# Maximum zone-centre phonon frequencies without LO shift for a set of crystals with the zinc-blende structure

Listed are 17 crystals with the zinc-blende structure and their maximum zone-centre phonon frequencies without LO shift. The calculations used CHGNet 0.3.0 and were carried out in the chgnet package. The mean atomic mass is given for reference. It is derived from the formula, not computed.

```
crystal  max. phonon at Γ, no LO shift (cm⁻¹)  mean atomic mass (u)
GePb                                    162.2                   140
PtGe                                    160.1                   134
TaGe                                    222.5                   127
HfGe                                    147.4                   126
ZnTe                                    156.3                    96
GeSn                                    143.2                    96
NbGe                                    210.8                    83
MgTe                                    165.6                    76
InP                                     191.6                    73
ZnSe                                    159.9                    72
CdO                                     316.0                    64
TiGe                                    258.7                    60
AlAs                                    182.5                    51
SiGe                                    238.1                    50
BAs                                     477.5                    43
BP                                      507.6                    21
BN                                      767.2                    12
```

The maximum zone-centre phonon frequency without LO shift is highest for BN, at 767.2 cm⁻¹, and lowest for GeSn, at 143.2 cm⁻¹. As a rule here, the mean atomic mass is lower in crystals whose maximum zone-centre phonon frequency without LO shift is higher. Not every crystal fits. TaGe has the higher maximum zone-centre phonon frequency without LO shift (222.5 cm⁻¹, against 159.9 cm⁻¹ for ZnSe) but the higher mean atomic mass (127 u, against 72 u).